### Crystals of space group R-3 that contain fluorine: elastic constant C13 and Young's modulus

The table lists elastic constant C13 and Young's modulus for 9 crystals of space group R-3 that contain fluorine, calculated with PBEsol in VASP 6.6.1. The mean atomic mass column comes from the chemical formula, not from the calculations.

\begin{tabular}{lrrr}
\hline
crystal & C13 (GPa) & Young's modulus (GPa) & mean atomic mass (u) \\
\hline
LiPF6 & 15.2 & 44 & 19.0 \\
LiBrF6 & 4.2 & 10 & 25.1 \\
RbPF6 & 7.2 & 20 & 28.8 \\
MgPdF6 & 33.5 & 70 & 30.6 \\
LiTaF6 & 2.0 & 15 & 37.7 \\
CdPdF6 & 28.4 & 42 & 41.6 \\
CsNbF6 & 2.9 & 17 & 42.5 \\
CdSnF6 & 16.8 & 33 & 43.1 \\
CdPtF6 & 29.0 & 39 & 52.7 \\
\hline
\end{tabular}

Young's modulus is highest for MgPdF6, at 70 GPa, and lowest for LiBrF6, at 10 GPa. Young's modulus and elastic constant C13 tend to rise together: where Young's modulus is higher, elastic constant C13 is usually higher. Compare LiPF6 and CdPtF6: Young's modulus is 44 GPa and 39 GPa, elastic constant C13 is 15.2 GPa and 29.0 GPa. So LiPF6 has the higher Young's modulus but the lower elastic constant C13.